# Band gap and effective hole mass across crystals that contain sulfur

Below are the band gap and effective hole mass of 6 crystals that contain sulfur. None of these numbers are measured. They come from AM05 calculations done in Quantum ESPRESSO 7.5. For the structures themselves, a relaxation with PBEsol was done first, and these calculations start from it. Unlike the other columns, the mean atomic mass does not depend on the calculations. It is given by the formula.

\begin{tabular}{lrrr}
\hline
crystal & band gap (eV) & hole mass (mₑ) & mean atomic mass (u) \\
\hline
Cd3Se2S (I-4m2) & 0.65 & 0.196 & 88 \\
Zn4TeS3 (P3m1) & 0.31 & 0.274 & 61 \\
Mg4TeS3 (P3m1) & 1.45 & 0.472 & 40 \\
SnS2 (I-42d) & 1.80 & 0.575 & 61 \\
AlInS3 (P6\_3/mmc) & 1.13 & 0.782 & 48 \\
GaBSO2 (Ima2) & 1.56 & 3.178 & 29 \\
\hline
\end{tabular}

On the whole, the effective hole mass goes down as the mean atomic mass goes up: where the mean atomic mass is higher, the effective hole mass is usually smaller. The trend does not hold everywhere. SnS2 has a higher mean atomic mass than Mg4TeS3 (61 u vs. 40 u), and still its effective hole mass (0.575 mₑ) is larger than that of Mg4TeS3 (0.472 mₑ).